### Crystals that contain platinum: elastic constant C12, volume per atom, elastic constant C33 and elastic constant C13

Listed here are 9 crystals that contain platinum with their elastic constant C12, volume per atom, elastic constant C33 and elastic constant C13, calculated at the PET-OMat-S+D3(BJ) level using UPET.

| crystal | structure | C12 (GPa) | volume per atom (Å³) | C33 (GPa) | C13 (GPa) |
|---|---|---|---|---|---|
| CsPt2Te3 | R-3m | 22.56 | 32.1 | 22.0 | 14.32 |
| PtSn2SeS5 | P3m1 | 42.98 | 21.1 | 30.7 | 19.02 |
| ZrPt3S8 | P-3m1 | 48.62 | 19.2 | 33.9 | 29.13 |
| HfPtS4 | P3m1 | 42.93 | 20.1 | 41.1 | 13.91 |
| Pt4SeS7 | P3m1 | 56.09 | 17.6 | 51.1 | 31.10 |
| Ti2GaPt2Sb | I-42d | 122.72 | 18.4 | 199.1 | 120.22 |
| Ti3Pt3SiGe2 | I-4m2 | 96.06 | 17.1 | 219.9 | 138.53 |
| Hf2InPt2Sb | I-42d | 111.03 | 21.0 | 222.6 | 109.35 |
| Zr2Pt2SiGe | R3m | 120.90 | 19.0 | 259.1 | 111.51 |

CsPt2Te3 has the largest volume per atom in the table, at 32.1 Å³, while Ti3Pt3SiGe2 has the smallest, at 17.1 Å³. The table shows a general trend of lower elastic constants C13 in crystals with larger volumes per atom. The tendency does not hold for PtSn2SeS5 and HfPtS4. The volume per atom is 21.1 Å³ for PtSn2SeS5 and 20.1 Å³ for HfPtS4, so it is larger for PtSn2SeS5, whereas the elastic constant C13 of PtSn2SeS5 (19.02 GPa) is higher than that of HfPtS4 (13.91 GPa).